# Electron affinity and band gap of films with (111) faces

For 9 films with (111) faces, the electron affinity and band gap were calculated with PBE0@PBE. The calculations were done in GPAW. The table shows the results. Before these calculations, all structures were relaxed with PBEsol.

| crystal | crystal structure | film | electron affinity (eV) | band gap (eV) |
|---|---|---|---|---|
| Si3F(111) | – | 9 Å, H-capped, F at the surface | 5.088 | 2.145 |
| Si3Cl(111) | – | 9 Å, H-capped, Cl at the surface | 4.202 | 2.186 |
| Si3Br(111) | – | 9 Å, H-capped, Br at the surface | 3.865 | 2.156 |
| Si3H(111) | – | 9 Å, H-capped, H at the surface | 3.150 | 2.348 |
| Si(111) | diamond | 6.3 Å, H-capped | 2.885 | 2.737 |
| Li2Se(111) | antifluorite | 10.3 Å | 0.860 | 4.726 |
| SrF2(111) | fluorite | 10.0 Å | 0.717 | 9.195 |
| Ca2OsH6(111) | Fm-3m | 4.1 Å | 0.616 | 4.389 |
| C(111) | diamond | 10.3 Å, H-capped | 0.426 | 4.077 |

Most crystals with a larger electron affinity show a smaller band gap. This does not have to hold for every pair. One exception can be seen when Li2Se(111) is compared with C(111). Li2Se(111) has the larger electron affinity, 0.860 eV against 0.426 eV. But its band gap is larger, 4.726 eV against 4.077 eV. I split the table into two groups. The 5 crystals that contain silicon have a mean band gap of 2.314 eV. For the rest, the mean is 5.597 eV. The largest band gap in the table belongs to SrF2(111) (9.195 eV). The smallest band gap belongs to Si3F(111) (2.145 eV).